### Crystals of space group I-4: calculated band gaps

Using FLEUR MaX-R8.1 with PBEsol, we calculated the band gaps of 14 crystals of space group I-4, and the results are collected in the table. Prior to these calculations, HSE06 was used to relax the structures. Unlike the other columns, the mean atomic mass comes directly from the formula, not from calculation.

<table>
<tr><th>crystal</th><th>mean atomic mass (u)</th><th>band gap (eV)</th></tr>
<tr><td>In2AgAuS4</td><td>82.8</td><td>0.00</td></tr>
<tr><td>Cd2SiSnP4</td><td>61.9</td><td>1.10</td></tr>
<tr><td>Mg2SiSnAs4</td><td>61.9</td><td>1.04</td></tr>
<tr><td>InAgGeSe4</td><td>87.3</td><td>0.91</td></tr>
<tr><td>AlCdAgHgTe4</td><td>119.8</td><td>0.43</td></tr>
<tr><td>Be2GeSnAs4</td><td>63.6</td><td>0.63</td></tr>
<tr><td>ZnAlGaSiAs4</td><td>61.2</td><td>1.08</td></tr>
<tr><td>LiAgB2S4</td><td>33.1</td><td>1.95</td></tr>
<tr><td>ZnCdSi2As4</td><td>66.7</td><td>0.76</td></tr>
<tr><td>NaGa2AgTe4</td><td>97.6</td><td>0.71</td></tr>
<tr><td>Al2CuAgTe4</td><td>92.0</td><td>1.02</td></tr>
<tr><td>Zn2GaPN4</td><td>35.9</td><td>2.40</td></tr>
<tr><td>CaMgInAgSe4</td><td>75.4</td><td>1.21</td></tr>
<tr><td>MgAg2SnTe4</td><td>108.6</td><td>0.28</td></tr>
</table>

- Crystals with a larger band gap mostly have a lower mean atomic mass, though there are exceptions.
- Al2CuAgTe4 and Be2GeSnAs4 run against this tendency: Al2CuAgTe4 has the larger band gap of the two (1.02 eV against 0.63 eV), yet its mean atomic mass is higher (92.0 u against 63.6 u).
- Averaged over the 3 crystals that contain zinc, the band gap is 1.41 eV. For the rest, it is 0.84 eV.

Measured band gaps are usually larger than those calculated with PBEsol.